**Computed Fermi velocity and net spin moment per atom for crystals of two elements**

The table lists the Fermi velocity and net spin moment per atom of 8 crystals of two elements, all calculated with LDA in SIESTA.

```
crystal	mean Fermi velocity (×10⁵ m/s)	net moment per atom (μB)
VO2 (fluorite)	1.5	0.33
AgRu3 (Cu3Au type)	2.8	0.00
MnAl (CsCl type)	2.8	0.89
CoRu3 (Pmm2)	3.8	0.00
CoO (P4_2/mmc)	1.7	0.24
MnSi (zinc blende)	3.8	1.08
AlCo (R-3m)	3.4	0.00
CoS (P4/nmm)	2.5	0.00
```

The 4 crystals that contain cobalt have a mean net spin moment per atom of 0.06 μB, the others one of 0.58 μB. For these crystals, knowing the Fermi velocity says little about the net spin moment per atom.